### Density, Poisson's ratio, heat capacity at 300 K and mean nearest-neighbour distance for a set of crystals of the CsCl type that contain mercury

The density, Poisson's ratio, heat capacity at 300 K and mean nearest-neighbour distance shown below were computed for 7 crystals of the CsCl type that contain mercury using PBEsol in Quantum ESPRESSO 7.5.

| crystal | density (g/cm³) | Poisson's ratio | isobaric heat capacity at 300 K (J/(K·mol of atoms)) | mean nearest-neighbour distance (Å) |
|---|---|---|---|---|
| CaHg | 7.8 | 0.265 | 26 | 3.2190 |
| LiHg | 9.9 | 0.285 | 25 | 2.8244 |
| LaHg | 10.0 | 0.369 | 26 | 3.3225 |
| SrHg | 7.9 | 0.274 | 26 | 3.3950 |
| BaHg | 8.2 | 0.261 | 26 | 3.5448 |
| TlHg | 12.8 | 0.468 | 27 | 3.2434 |
| MgHg | 9.2 | 0.384 | 25 | 2.9762 |

A higher density generally goes along with a higher Poisson's ratio in this set. Among the departures from this tendency is LiHg. Its density of 9.9 g/cm³ exceeds the 9.2 g/cm³ of MgHg, whereas its Poisson's ratio (0.285) is lower than the 0.384 found for MgHg. The Poisson's ratio ranges from 0.261 for BaHg to 0.468 for TlHg. The series MgHg 0.384, CaHg 0.265, SrHg 0.274, BaHg 0.261 shows no steady trend in Poisson's ratio as one element descends its group.